Each of the 7 films that contain aluminium in the table was calculated with PBEsol in VASP, and the columns give the electron affinity, band gap and surface energy that came out.

| crystal | crystal structure | film | electron affinity (eV) | band gap (eV) | surface energy (J/m²) |
|---|---|---|---|---|---|
| AlIn2Cu3O6(100) | C2/m | 14.1 Å | 5.55 | 0.2 | 1.8 |
| Al4InSb5(11-20) | R3m | 8.8 Å | 4.17 | 0.7 | 0.6 |
| GaAlP2(110) | I-42d | 9.6 Å | 4.64 | 0.9 | 0.9 |
| Y2ScAlN4(11-20) | R3m | 6.5 Å | 2.00 | 1.2 | 2.0 |
| AlGa3As3P(11-20) | R3m | 4.0 Å | 3.77 | 1.6 | 0.6 |
| AlInP2(11-20) | P3m1 | 4.0 Å | 3.76 | 2.0 | 0.6 |
| YAlO3(11-20) | P3m1 | 6.6 Å | 1.56 | 3.6 | 0.3 |

The band gap and the electron affinity broadly run against each other here. Where the band gap is larger, the electron affinity is mostly smaller. Compare GaAlP2(110) with Al4InSb5(11-20). Although GaAlP2(110) has a larger band gap (0.9 eV versus 0.7 eV), its electron affinity is larger (4.64 eV versus 4.17 eV).

The mean electron affinity is 4.49 eV among the 3 crystals that contain indium and 2.99 eV among the rest. AlIn2Cu3O6(100) has the largest electron affinity in the table, at 5.55 eV, and YAlO3(11-20) has the smallest electron affinity, at 1.56 eV.